# Densities of states near the Fermi level of crystals that contain silicon

Let's look at 10 crystals that contain silicon. We use FLEUR with LDA to calculate their densities of states near the Fermi level, and the table sums them up. Before these calculations, we relax the crystal structures with a different method, PBE. The mean atomic mass in the table doesn't come from the calculations. We get it straight from the formula.

```
crystal           mean atomic mass (u)  DOS within 0.2 eV of the Fermi level (states/eV per atom)
NiSi (P2_13)                      43.4                                                       0.34
NiSi (rock salt)                  43.4                                                       0.61
Ni4Si3Ge (Pm)                     49.0                                                       0.30
ZnCdSi (P-6m2)                    68.6                                                       0.40
YRu2ReSi2 (Cmmm)                  88.9                                                       0.83
PtIr3Si4 (P4mm)                  110.5                                                       0.55
Pt3IrSi4 (Pm)                    111.2                                                       0.25
YOs2ReSi2 (Cmmm)                 118.6                                                       0.72
Pt2SiGe (Pmc2_1)                 122.7                                                       0.25
Pt5IrSiGe2 (Pm)                  149.0                                                       0.44
```

Mean atomic mass goes up and down with no clear relation to density of states near the Fermi level in these crystals.